# Table of tellurium-doped crystals with their computed maximum gap near the Fermi level and maximum atomic spin moment

Let's start with the table. It holds the maximum gap near the Fermi level and maximum atomic spin moment of 7 tellurium-doped crystals, all computed with HSE06 in VASP 6.6.1. One thing to keep in mind is that the structures were relaxed with PBEsol before these calculations were done.

| crystal | crystal structure | defect | max. gap near the Fermi level (eV) | max. spin moment of an atom (μB) |
|---|---|---|---|---|
| MgIBr | – | Te-doped, sheet, cell of 36 atoms | 3.2 | 0.39 |
| NaI | rock salt | Te-doped, cell of 32 atoms | 3.7 | 0.44 |
| CsBr | CsCl type | Te-doped, cell of 32 atoms | 3.2 | 0.46 |
| Cs2IBr | P4/mmm | Te-doped, cell of 32 atoms | 2.6 | 0.46 |
| CsCl | rock salt | Te-doped, cell of 32 atoms | 3.0 | 0.47 |
| KCrAs2S7 | C2 | Te-doped, cell of 33 atoms | 2.0 | 2.95 |
| LiCrPBr | P3m1 | Te-doped, cell of 36 atoms | 0.7 | 3.27 |

Roughly speaking, the crystals with the larger maximum atomic spin moment are the ones with the smaller maximum gap near the Fermi level, though there are exceptions. One pair that breaks the pattern is Te-doped NaI and Te-doped MgIBr. The maximum atomic spin moment of Te-doped NaI is 0.44 μB and that of Te-doped MgIBr is 0.39 μB, yet the maximum gap near the Fermi level of Te-doped NaI, 3.7 eV, is larger than the 3.2 eV of Te-doped MgIBr.

If you scan the maximum atomic spin moment column, the top value belongs to Te-doped LiCrPBr with 3.27 μB and the bottom value to Te-doped MgIBr with 0.39 μB. The 3 crystals that contain iodine have a mean maximum atomic spin moment of 0.43 μB. For the rest, the mean is 1.79 μB.